This table holds 10 point defects in crystals that contain silicon. Its columns give the maximum gap near the Fermi level and change in volume per atom. All values came from LDA calculations in the unnamed plane-wave code.

| crystal | crystal structure | defect | max. gap near the Fermi level (eV) | change in volume (%) |
|---|---|---|---|---|
| Si7Ge3 | Cm | B-doped, cell of 30 atoms | 0.469 | −3.171 |
| SiC | wurtzite | N-doped, cell of 36 atoms | 2.251 | −0.412 |
| Si3SnC4 | P-43m | Bi-doped, cell of 64 atoms | 1.780 | 0.502 |
| ZrSiGe2O8 | C2/m | Bi-doped, cell of 48 atoms | 1.256 | 1.164 |
| SiGe3 | C2/m | Sn-doped, cell of 48 atoms | 0.207 | 1.283 |
| Si7SnC8 | F-43m | 3.12% As | 1.126 | 2.112 |
| MgSiO3 | R-3 | Sn-doped, cell of 70 atoms | 3.432 | 2.557 |
| Li2SiO3 | Cmc2_1 | Zn-doped, cell of 36 atoms | 4.306 | 3.384 |
| Si3Ge3N8 | Imm2 | In-doped, cell of 28 atoms | 2.282 | 3.497 |
| SiO2 | P4_2/mnm | F-doped, cell of 24 atoms | 4.569 | 4.359 |

The maximum gap near the Fermi level was largest for F-doped SiO2 (4.569 eV) and smallest for Sn-doped SiGe3 (0.207 eV). Maximum gap near the Fermi level and change in volume per atom tended to rise together. A larger maximum gap near the Fermi level usually came with a larger change in volume per atom. An exception appeared with N-doped SiC. Its maximum gap near the Fermi level of 2.251 eV exceeded the 0.207 eV of Sn-doped SiGe3. Its change in volume per atom of −0.412 % was nonetheless smaller than that of Sn-doped SiGe3, which was 1.283 %. The mean maximum gap near the Fermi level was 3.391 eV for the 4 crystals that contain oxygen. It was 1.353 eV for all other crystals.